Calculated band gaps of crystals that contain oxygen

This section turns to 10 crystals that contain oxygen, whose band gaps were computed with HSE06@PBE as implemented in GPAW and are listed in the table that follows. Before these calculations were carried out, the crystal structures had been relaxed with a different method, r2SCAN. The mean atomic mass requires no calculation, since it is fixed by the chemical formula alone.

```
crystal                mean atomic mass (u)  band gap (eV)
CaSn2PbO6 (Fm-3m)                        58          3.368
CsBrO3 (R3m)                             52          5.502
PbTeO3 (P2_1/m)                          77          3.436
Bi2SeO2 (I4/mmm)                        106          1.115
Hf2SiSnO8 (Pm)                           53          4.694
Tl2CO3 (P6_3/mcm)                        78          1.531
Y12SiO20 (I23)                           43          4.763
BaNb2Al2Pb3O12 (I4mm)                    60          2.639
GaHO2 (P2_13)                            26          4.383
SiO2 (P6_3/mmc)                          20          7.208
```

- Within this set, SiO2 has the largest band gap, at 7.208 eV, whereas Bi2SeO2 has the smallest band gap, at 1.115 eV.
- Looking across the table, the mean atomic mass is mostly lower where the band gap is larger, even if this does not hold for every pair of crystals.
- An exception can be seen in CsBrO3 compared with GaHO2, since CsBrO3 has a larger band gap (5.502 eV as opposed to 4.383 eV) but a higher mean atomic mass (52 u as opposed to 26 u).
- Taken as a group, the 3 crystals that contain silicon show a mean band gap of 5.555 eV, compared with 3.139 eV for the others.